Volumes per atom in a set of crystals that contain strontium

For 11 crystals that contain strontium, the table gives the volumes per atom. These values come from calculations with MACE-MPA-0, carried out in MACE. The mean atomic mass comes straight from the formula and is not an outcome of the calculations.

```
crystal        structure  volume per atom (Å³)  mean atomic mass (u)
SrSeS               Cmmm                29.487                 66.22
SrPtAs          P6_3/mmc                23.980                119.21
SrZn2AsP            P3m1                21.994                 64.86
Sr2InAgO4         P4/mmm                18.506                 57.74
Sr4RhSbO8           C2/m                14.771                 50.22
BaSr2Sn4PbO12     P4/mmm                14.057                 59.33
SrCaIrO4            I4mm                13.656                 54.84
SrTa2SnO6         P4/mmm                13.409                 66.42
SrTiSnPbO6        P4/nmm                13.135                 55.74
BaSrH3NO6            P-6                12.826                 28.16
SrSiGePbO6          Pmmm                11.073                 49.15
```

On the whole, crystals with a higher mean atomic mass also have a larger volume per atom, though the pattern is not without exceptions. The tendency does not always hold. For SrTa2SnO6 the mean atomic mass is 66.42 u, for Sr2InAgO4 it is 57.74 u. The volume per atom of SrTa2SnO6 is 13.409 Å³, which is smaller than the 18.506 Å³ of Sr2InAgO4. With mean atomic masses of 66.22 u and 66.42 u, SrSeS and SrTa2SnO6 are nearly level, whereas their volumes per atom of 29.487 Å³ and 13.409 Å³ are not.